Point defects in crystals that contain tungsten: defect formation energy, outward shift of the neighbours and maximum shift of a host atom

Here we compare 10 point defects in crystals that contain tungsten by their defect formation energy, outward shift of the neighbours and maximum shift of a host atom. All values come from calculations with PET-OMat-S+D3(BJ) in UPET.

| crystal | crystal structure | defect | defect formation energy (eV) | mean outward shift of neighbours (Å) | max. shift of a host atom (Å) |
|---|---|---|---|---|---|
| W2Mo2TeS7 | P3m1 | Mo vacancy (site 1 of 2), cell of 35 atoms | 6.3 | 0.01 | 0.18 |
| W2SeS3 | P3m1 | S-on-W antisite (next to 6 S), cell of 24 atoms | 5.9 | 0.05 | 0.12 |
| W3SeS5 | – | W vacancy (next to 4 S and 2 Se), sheet, cell of 26 atoms | 5.4 | -0.03 | 0.07 |
| W2Mo2Se7S | P3m1 | Mo vacancy (site 2 of 2), cell of 35 atoms | 4.8 | -0.07 | 0.07 |
| W5Se4S6 | Cm | S vacancy (site 5 of 6), cell of 29 atoms | 3.7 | -0.02 | 0.10 |
| WS2 | P6_3/mmc | S vacancy, cell of 23 atoms | 3.6 | -0.03 | 0.04 |
| W3MoSeS7 | P3m1 | S vacancy (site 7 of 7), cell of 47 atoms | 3.5 | -0.02 | 0.07 |
| WMoSe2S2 | P3m1 | S vacancy (site 2 of 4), cell of 35 atoms | 3.5 | 0.04 | 0.14 |
| W2MoTeS5 | Cm | S vacancy (site 2 of 5), cell of 26 atoms | 3.4 | 0.01 | 0.07 |
| WMoTeS3 | P3m1 | S-on-Te antisite, cell of 24 atoms | -1.5 | -0.04 | 0.04 |

Crystals with a larger outward shift of the neighbours mostly have a larger maximum shift of a host atom as well. Compare the S vacancy in WS2 with the Mo vacancy in W2Mo2Se7S: the outward shift of the neighbours is -0.03 Å for the S vacancy in WS2 and -0.07 Å for the Mo vacancy in W2Mo2Se7S, while the maximum shift of a host atom is 0.04 Å and 0.07 Å. So the crystal with the larger outward shift of the neighbours here has the smaller maximum shift of a host atom. The outward shift of the neighbours ranges from -0.07 Å for the Mo vacancy in W2Mo2Se7S to 0.05 Å for the S-on-W antisite in W2SeS3.